The table below lists the lattice parameter c, density and mean nearest-neighbour distance of 6 crystals of space group Cc that contain antimony, calculated with PET-MAD-S 1.6 in UPET.

| crystal | c (Å) | density (g/cm³) | mean nearest-neighbour distance (Å) |
|---|---|---|---|
| Al2GaSb3 | 7.552 | 4.61 | 2.67 |
| Ga3Sb2As | 7.315 | 5.46 | 2.53 |
| Si5GeSb8 | 7.910 | 4.66 | 2.60 |
| B3SbAs2 | 6.041 | 5.59 | 2.10 |
| BiSbTe3 | 7.960 | 6.69 | 2.90 |
| Ga2BSb3 | 7.070 | 5.78 | 2.41 |

The largest lattice parameter c belongs to BiSbTe3, at 7.960 Å. The smallest belongs to B3SbAs2, at 6.041 Å. As a rule, the mean nearest-neighbour distance tends to be larger where the lattice parameter c is larger. Against the tendency, the mean nearest-neighbour distance of Si5GeSb8 is smaller than that of Al2GaSb3 (2.60 Å against 2.67 Å), even though Si5GeSb8 has the larger lattice parameter c (7.910 Å against 7.552 Å).